Maximum gap near the Fermi level and maximum atomic spin moment for point defects in crystals that contain silicon

The table lists the maximum gap near the Fermi level and maximum atomic spin moment of 8 point defects in crystals that contain silicon, calculated with r2SCAN in GPAW 26.7.0. All structures had been relaxed with PBEsol prior to the calculations.

| crystal | crystal structure | defect | max. gap near the Fermi level (eV) | max. spin moment of an atom (μB) |
|---|---|---|---|---|
| SiO2 | C2 | 25% Sb | 3.078 | 0.22 |
| Hf2Si3C5 | P3m1 | P-doped, cell of 30 atoms | 1.044 | 0.07 |
| SiGe5N8 | I-4 | Ge vacancy (site 2 of 2), cell of 27 atoms | 1.301 | 0.30 |
| Hf2SiSnO8 | Imm2 | Hf vacancy (site 2 of 2), cell of 23 atoms | 2.101 | 0.40 |
| LaLuSi2O7 | C2 | 25% Al | 5.142 | 0.19 |
| TiSi3C4 | Pmm2 | Si vacancy (site 2 of 2), cell of 31 atoms | 0.660 | 0.25 |
| Si2N2O | Cmc2_1 | 25% P | 3.230 | 0.31 |
| Si3N4 | I-43d | C-doped, cell of 28 atoms | 2.463 | 0.25 |

The Si vacancy in TiSi3C4 sits at the bottom in maximum gap near the Fermi level with 0.660 eV. LaLuSi2O7 with 25% Al sits at the top with 5.142 eV. No clear relation between the maximum atomic spin moment and the maximum gap near the Fermi level is seen in this table. Averaged over the 4 crystals that contain oxygen, the maximum gap near the Fermi level is 3.388 eV. Averaged over the others, it is 1.367 eV.